The table below lists the volume per atom, minimum optical phonon frequency, maximum zone-centre phonon frequency without LO shift and band gap of 6 crystals that contain cadmium. All values were calculated with r2SCAN in VASP 6.6.1.

| crystal | structure | volume per atom (Å³) | min. optical phonon at Γ (cm⁻¹) | max. phonon at Γ, no LO shift (cm⁻¹) | band gap (eV) |
|---|---|---|---|---|---|
| RbCdBr3 | cubic perovskite | 33.436 | 32 | 161.3 | 1.45 |
| YCdAu2 | Heusler | 20.806 | 64 | 152.7 | 0.00 |
| CdAg | Fd-3m | 18.878 | 96 | 133.0 | 0.00 |
| CdO | wurtzite | 16.468 | 58 | 439.4 | 0.16 |
| Cd3BN3 | P4/mmm | 13.551 | 56 | 1701.3 | 0.00 |
| CdAs2 | Pna2_1 | 27.499 | 41 | 262.6 | 1.20 |

There is a general tendency for the band gap to be smaller where the minimum optical phonon frequency is higher. The trend does not hold for CdO and Cd3BN3. Although the minimum optical phonon frequency of CdO is higher (58 cm⁻¹ compared with 56 cm⁻¹), its band gap of 0.16 eV is larger than the 0.00 eV of Cd3BN3.